This table collects calculated elastic constant C33, bulk modulus and formation energy for 10 crystals of space group P-3m1 that contain tin. The calculations used PET-OMat-S and were carried out in UPET.

\begin{tabular}{lrrr}
\hline
crystal & C33 (GPa) & bulk modulus (GPa) & formation energy (eV/atom) \\
\hline
SnPb2Te2Se & 55.37 & 41.0 & -0.42 \\
Sn3TeSe2 & 60.76 & 44.2 & -0.39 \\
SrSi2Sn2 & 65.04 & 42.1 & -0.13 \\
CoCu5Sn6 & 111.79 & 76.1 & -0.02 \\
TlIr2Sn2 & 118.29 & 114.0 & 0.04 \\
Co2CuAuSn2 & 201.84 & 131.4 & 0.07 \\
Zr4Sn2CN & 234.42 & 129.2 & -1.01 \\
MnCo2RuSn2 & 237.61 & 160.6 & -0.06 \\
Ti4Sn2CN & 249.16 & 132.0 & -0.94 \\
Hf4Sn2CN & 256.04 & 143.8 & -0.94 \\
\hline
\end{tabular}

The elastic constant C33 ranges from 55.37 GPa for SnPb2Te2Se to 256.04 GPa for Hf4Sn2CN. As a rule, the bulk modulus rises as the elastic constant C33 rises, although individual crystals deviate. SrSi2Sn2 is an exception to this: its elastic constant C33 is higher than that of Sn3TeSe2 (65.04 GPa against 60.76 GPa), yet its bulk modulus is lower (42.1 GPa against 44.2 GPa). The group series Ti4Sn2CN 249.16 GPa, Zr4Sn2CN 234.42 GPa, Hf4Sn2CN 256.04 GPa shows no monotonic trend in the elastic constant C33.